# Minimum direct gap and ionisation energy of films that contain lead

This brief covers 11 films that contain lead. For each, it gives minimum direct gap and ionisation energy. The values come from HSE06@PBE calculations run in GPAW. All crystal structures come from an earlier relaxation with LDA.

| crystal | crystal structure | film | minimum direct gap (eV) | ionisation energy (eV) |
|---|---|---|---|---|
| PbClF(100) | P4/nmm | 10.0 Å | 4.61 | 6.941 |
| WPbO4(001) | I4_1/a | 8.7 Å | 4.31 | 7.343 |
| CsPbBr3(010) | Pnma | 4.5 Å | 4.06 | 6.410 |
| ZrPbS3(010) | Pnma | 3.7 Å | 3.31 | 6.706 |
| Pb3TeSeS(11-20) | P3m1 | 4.3 Å | 2.08 | 5.067 |
| SiPbO4(100) | Pmn2_1 | 6.0 Å | 1.77 | 8.823 |
| Pb2SeS(010) | C2/m | 8.4 Å | 1.74 | 4.981 |
| PbSe(110) | rock salt | 8.7 Å | 1.57 | 4.913 |
| PbS(001) | rock salt | 8.8 Å | 1.38 | 4.599 |
| Pb2TeSe(11-20) | R-3m | 8.8 Å | 1.32 | 4.904 |
| SnPbTe2(11-20) | R-3m | 8.9 Å | 1.02 | 4.631 |

The largest minimum direct gap belongs to PbClF(100), at 4.61 eV. The smallest belongs to SnPbTe2(11-20), at 1.02 eV. The minimum direct gap and the ionisation energy tend to rise together. Crystals with a larger minimum direct gap mostly have a higher ionisation energy. CsPbBr3(010) and SiPbO4(100) form an exception. CsPbBr3(010) has a larger minimum direct gap (4.06 eV against 1.77 eV). Its ionisation energy is lower all the same (6.410 eV against 8.823 eV).